Below are 10 crystals that contain lead with their effective hole mass and band gap, as calculated using Quantum ESPRESSO with PBEsol. The mean atomic mass is not a calculated result. It follows directly from the formula.

```
crystal          structure  hole mass (mₑ)  band gap (eV)  mean atomic mass (u)
NbRhPb        half-Heusler             0.4           0.80                 134.3
Zn2Pb2Te2SeS          P3m1             0.5           0.52                 113.9
SrHf2PbSe6            Amm2             0.3           0.50                 112.6
ZnPb5SeS5               P2             0.4           0.66                 111.7
SrPbI2F2              R-3m             1.3           2.38                  97.8
SrPbNF                 R3m             1.9           1.52                  82.0
BaW2PbO8               I-4             2.8           3.63                  70.0
PbPN3                 Amm2             0.8           0.32                  56.0
SrTi2PbO6             I4mm             0.9           1.96                  48.7
MgTi2PbO6             I4mm             0.7           2.06                  42.3
```

Of all entries, BaW2PbO8 has the largest band gap at 3.63 eV, while PbPN3 has the smallest at 0.32 eV. By and large, band gap increases along with effective hole mass across these crystals.

Compare PbPN3 with NbRhPb. The effective hole mass of PbPN3 is larger (0.8 mₑ against 0.4 mₑ), yet its band gap (0.32 eV) is smaller than that of NbRhPb (0.80 eV). Comparing SrPbNF with MgTi2PbO6 gives another exception. The effective hole mass is larger for SrPbNF (1.9 mₑ, compared with 0.7 mₑ for MgTi2PbO6), yet the band gap of SrPbNF is smaller (1.52 eV, compared with 2.06 eV for MgTi2PbO6).